## Computed density of states near the Fermi level and volume per atom for crystals that contain indium

Using PBE+D3(BJ) in VASP 6.6.1, we calculated the density of states near the Fermi level and volume per atom of 9 crystals that contain indium, and the results are collected in the table below. Unlike the other columns, the mean atomic mass was not calculated but simply read off the chemical formula.

| crystal | mean atomic mass (u) | DOS within 0.2 eV of the Fermi level (states/eV per atom) | volume per atom (Å³) |
|---|---|---|---|
| InSe (NiAs type) | 96.90 | 0.32 | 25.052 |
| In4P3Cl3 (P-1) | 65.86 | 0.35 | 24.536 |
| InBSbN (Cm) | 65.35 | 0.35 | 18.169 |
| InBi (P4/nmm) | 161.90 | 0.26 | 29.486 |
| GaInO2 (P4mm) | 54.14 | 0.41 | 15.456 |
| InAs (NiAs type) | 94.87 | 0.40 | 23.108 |
| GaInSbAs (R3m) | 95.31 | 0.11 | 28.888 |
| In3Te4 (R-3m) | 122.12 | 0.23 | 30.223 |
| InSbTe2Se (C2/m) | 114.15 | 0.27 | 29.005 |

- GaInO2 has the highest density of states near the Fermi level in the table, 0.41 states/eV per atom, and GaInSbAs the lowest density of states near the Fermi level, 0.11 states/eV per atom.
- Where the volume per atom is larger, the density of states near the Fermi level is usually lower.
- The comparison of InBi with GaInSbAs goes against the trend. With 29.486 Å³ to 28.888 Å³, InBi has the larger volume per atom, but with 0.26 states/eV per atom to 0.11 states/eV per atom, its density of states near the Fermi level is the higher of the two.
- The volume per atom of GaInSbAs (28.888 Å³) is close to that of InSbTe2Se (29.005 Å³), but the density of states near the Fermi level is not: 0.11 states/eV per atom for GaInSbAs, 0.27 states/eV per atom for InSbTe2Se.